Log entry, crystals of space group Cmcm: bulk modulus and Young's modulus

For this entry we calculated the bulk modulus and Young's modulus of 11 crystals of space group Cmcm, using rigid-ion Morse as implemented in LAMMPS. No calculation is needed for the mean atomic mass: it follows from the chemical formula.

\begin{tabular}{lrrr}
\hline
crystal & bulk modulus (GPa) & Young's modulus (GPa) & mean atomic mass (u) \\
\hline
Ba2SrO3 & 60 & 75.5 & 68.4 \\
BaSr2O3 & 65 & 84.4 & 60.1 \\
Li4SnO4 & 96 & 97.7 & 23.4 \\
BaSrZrO4 & 115 & 147.5 & 54.3 \\
MgZr2O5 & 162 & 180.5 & 35.8 \\
Sc2SnO5 & 168 & 185.9 & 36.1 \\
ZrAl2O5 & 200 & 202.7 & 28.1 \\
Al2SnO5 & 190 & 221.2 & 31.6 \\
MgGe2O5 & 182 & 226.4 & 31.2 \\
ZnGe2O5 & 191 & 232.4 & 36.3 \\
BaCaZr2O6 & 166 & 232.8 & 45.6 \\
\hline
\end{tabular}

Crystals with a higher bulk modulus tend to have a higher Young's modulus as well, though this is a tendency and not a strict rule. For ZrAl2O5 and BaCaZr2O6 the rule breaks down. The bulk modulus is 200 GPa for ZrAl2O5 and 166 GPa for BaCaZr2O6, while the Young's modulus is 202.7 GPa for ZrAl2O5 and 232.8 GPa for BaCaZr2O6, so the Young's modulus of ZrAl2O5 is lower. For the 3 entries that contain strontium, the mean Young's modulus comes to 102.5 GPa. For all other entries it is 197.4 GPa. No crystal in the table has a Young's modulus above that of BaCaZr2O6 (232.8 GPa) or below that of Ba2SrO3 (75.5 GPa).